Calculations with r2SCAN in VASP provide the minimum direct gap and effective hole mass of the 8 crystals that contain tungsten shown in the table below. Relaxation of the crystal structures was carried out in advance with r2SCAN+rVV10. The column of mean atomic mass is obtained from the formula of each crystal rather than from the calculations.

```
crystal           mean atomic mass (u)  minimum direct gap (eV)  hole mass (mₑ)
W3Te5Se (Cm)                     140.9                      1.1            1.24
W3Te5O (Cm)                      133.9                      1.0            0.93
W2Te3S (Cm)                      130.4                      1.1            1.33
WSe2 (P6_3/mmc)                  113.9                      1.6            0.84
WMo3Se8 (Pmm2)                    92.0                      1.3            0.92
WMoTeS3 (P2_1/m)                  83.9                      1.3            0.98
WMo3S8 (Pmm2)                     60.7                      1.7            0.73
WMoO6 (Pmn2_1)                    47.0                      2.7            1.74
```

In these data, knowledge of the minimum direct gap gives little indication of the effective hole mass. The effective hole mass ranges from 0.73 mₑ for WMo3S8 to 1.74 mₑ for WMoO6.